12 crystals that contain oxygen, each with its effective hole mass and minimum direct gap. The numbers come from my PBEsol calculations in VASP.

| crystal | hole mass (mₑ) | minimum direct gap (eV) |
|---|---|---|
| GeCO4 (P2_1) | 4.12 | 3.8 |
| Na2VBiO6 (R3) | 3.88 | 1.2 |
| BaAlPO3F2 (P-62c) | 3.24 | 0.5 |
| Cd2SiH2O5 (Imm2) | 2.48 | 2.4 |
| AlHO2 (Pnma) | 2.06 | 5.9 |
| ZrO2 (rutile) | 1.93 | 3.6 |
| HfSi3O8 (P3) | 1.54 | 5.1 |
| Cd2WGeO6 (R3) | 1.35 | 1.5 |
| Sc2BiBrO4 (P4/mmm) | 1.23 | 2.4 |
| CaMgTi2O6 (Imm2) | 0.96 | 2.4 |
| TiSnPb2O6 (Imm2) | 0.63 | 2.6 |
| TaPb2BiO6 (Amm2) | 0.60 | 1.8 |

GeCO4 has the largest effective hole mass in the table, 4.12 mₑ. TaPb2BiO6 has the smallest, 0.60 mₑ. I find no clear relation between the minimum direct gap and the effective hole mass in this table.